A table of formation energies for crystals that contain antimony

Here we have calculated the formation energies for 13 crystals that contain antimony, using PBE as the method and Quantum ESPRESSO as the program, and collected the results in a table. We should keep in mind that the mean atomic mass is fixed by the formula and is therefore not a calculated result.

| crystal | structure | formation energy (eV/atom) | mean atomic mass (u) |
|---|---|---|---|
| ZnSb4 | P2_1/c | 0.0785 | 110 |
| SnSb2P2I2 | R3m | 0.0635 | 97 |
| Bi3Sb | Cm | 0.0062 | 187 |
| Bi3Sb5 | R3m | −0.0009 | 154 |
| Ga2InSb3 | P6_3mc | −0.1174 | 103 |
| Al2Ga3In3Sb8 | P3m1 | −0.1221 | 99 |
| GaInSbP | I-4m2 | −0.1531 | 84 |
| In5Sb2As3 | R3m | −0.1720 | 104 |
| Ga6InSb4As3 | R3m | −0.1836 | 89 |
| V3Sb | Pm-3n | −0.2099 | 69 |
| Al3GaSb3As | R3m | −0.2225 | 74 |
| Ga3In3SbAs2P3 | Pm | −0.2348 | 77 |
| Al6GaSbAs6 | R3m | −0.4086 | 57 |

As a rule of thumb for this table, a higher mean atomic mass mostly comes with a higher formation energy, even if not every pair of crystals follows it. The comparison of In5Sb2As3 with SnSb2P2I2 goes against the trend. Although In5Sb2As3 has the higher mean atomic mass of the two, 104 u rather than 97 u, its formation energy is lower: −0.1720 eV/atom against 0.0635 eV/atom. Of all the crystals listed, ZnSb4 has the highest formation energy (0.0785 eV/atom) and Al6GaSbAs6 the lowest (−0.4086 eV/atom). If we separate the crystals that contain arsenic from the others, we find a mean formation energy of −0.2443 eV/atom for these 5 and −0.0569 eV/atom for the remaining ones. It is worth remembering that such calculations say nothing about whether each of these crystals can be produced, and a few of them exist only on paper.